For 9 point defects in crystals that contain nitrogen, the maximum atomic spin moment and gap between filled and empty levels were calculated in VASP 6.6.1 with LDA, and the table collects the results. The geometries used here came from an earlier relaxation with HSE06.

\begin{tabular}{lrrrr}
\hline
crystal & crystal structure & defect & max. spin moment of an atom (μB) & gap between filled and empty levels (eV) \\
\hline
Mg2AsN3 & Cmc2\_1 & Se-doped, cell of 48 atoms & 0.21 & 0.049 \\
CuPN2 & I-42d & Pd-doped, cell of 64 atoms & 0.53 & 0.305 \\
ZnCN2 & I-42d & Se-doped, cell of 32 atoms & 0.23 & 0.477 \\
BeSiN2 & Pna2\_1 & Se-doped, cell of 64 atoms & 0.14 & 0.551 \\
MgGeN2 & Pna2\_1 & Bi-doped, cell of 32 atoms & 0.17 & 0.000 \\
CN & Pnnm & Ga-doped, cell of 64 atoms & 0.15 & 0.000 \\
Mg2PN3 & Cmc2\_1 & 12.5\% Sb & 0.24 & 0.133 \\
Si3N4 & P31c & Ag-doped, cell of 56 atoms & 0.23 & 0.175 \\
Si2N2O & Cmc2\_1 & Ir-doped, cell of 60 atoms & 0.52 & 0.384 \\
\hline
\end{tabular}

The values showed no evident connection between maximum atomic spin moment and gap between filled and empty levels.